We calculated the maximum gap near the Fermi level and distance to the site's neighbours for 9 point defects in crystals that contain magnesium with HSE06 in the unnamed plane-wave code. The results are given in the table.

```
crystal,crystal structure,defect,max. gap near the Fermi level (eV),mean distance to neighbours (Å)
Mg2V2O7,C2/m,"F-doped, cell of 33 atoms",2.556,1.954
MgB4,Pnma,"Zn-doped, cell of 40 atoms",0.346,2.032
MgPSe3,–,"S-doped, sheet, cell of 40 atoms",3.081,2.036
MgAl2O4,spinel,3.12% Se,5.312,2.357
MgO2,Pa-3,"Ba-doped, cell of 48 atoms",5.778,2.530
MgCd2Hg2Te5,I-4m2,"Sb-doped, cell of 30 atoms",0.803,2.745
MgTiNi2Sb2,I-42d,6.25% Te,0.410,2.827
Mg2GaCuSe4,I-42m,"I-doped, cell of 40 atoms",1.483,2.855
MgPb5Se4S2,C2/m,"In-doped, cell of 48 atoms",0.706,3.014
```

Reading down the column, we found the largest maximum gap near the Fermi level for Ba-doped MgO2 (5.778 eV) and the smallest maximum gap near the Fermi level for Zn-doped MgB4 (0.346 eV). We found no clear connection between distance to the site's neighbours and maximum gap near the Fermi level among these crystals. Nearly equal distances to the site's neighbours did not mean similar maximum gaps near the Fermi level: Zn-doped MgB4 and S-doped MgPSe3, at 2.032 Å and 2.036 Å, had maximum gaps near the Fermi level of 0.346 eV and 3.081 eV. For the 3 entries that contain oxygen, the mean maximum gap near the Fermi level came to 4.549 eV, whereas the other entries gave 1.138 eV.